### Exercise: effective electron mass, effective hole mass and minimum direct gap for crystals of three elements

This exercise uses 9 crystals of three elements. Their effective electron mass, effective hole mass and minimum direct gap come from calculations with PBE in GPAW with local orbitals. Structure relaxation was done earlier, with PBEsol. The mean atomic mass is not a calculated result. It follows from the formula.

| crystal | electron mass (mₑ) | hole mass (mₑ) | minimum direct gap (eV) | mean atomic mass (u) |
|---|---|---|---|---|
| ZrCoSb (half-Heusler) | 1.7 | 1.2 | 1.7 | 90.6 |
| ZrCoBi (half-Heusler) | 1.6 | 1.2 | 1.6 | 119.7 |
| Si3SnO8 (C2) | 0.8 | 3.8 | 3.6 | 27.6 |
| Li4GeO4 (P-1) | 0.6 | 4.3 | 4.3 | 18.3 |
| SnSiO4 (P2) | 0.5 | 3.0 | 2.4 | 35.1 |
| Ge2SiN4 (Pm) | 0.3 | 1.4 | 3.0 | 32.8 |
| Al4AsP3 (P-4m2) | 0.3 | 0.3 | 1.5 | 34.5 |
| LiCuI2 (Pmn2_1) | 0.2 | 0.8 | 1.7 | 81.1 |
| MgZnSe2 (P3m1) | 0.1 | 0.4 | 1.7 | 61.9 |

Li4GeO4 has the largest minimum direct gap in the table, 4.3 eV. The smallest minimum direct gap belongs to Al4AsP3, with 1.5 eV. There is a trend. A larger effective hole mass tends to go with a larger minimum direct gap. The trend has exceptions. One is ZrCoBi. Its effective hole mass is 1.2 mₑ, above the 0.4 mₑ of MgZnSe2. But its minimum direct gap, 1.6 eV, is smaller than the 1.7 eV of MgZnSe2. Take the 3 crystals that contain oxygen. Their minimum direct gap is 3.4 eV on average. The remaining crystals average 1.9 eV.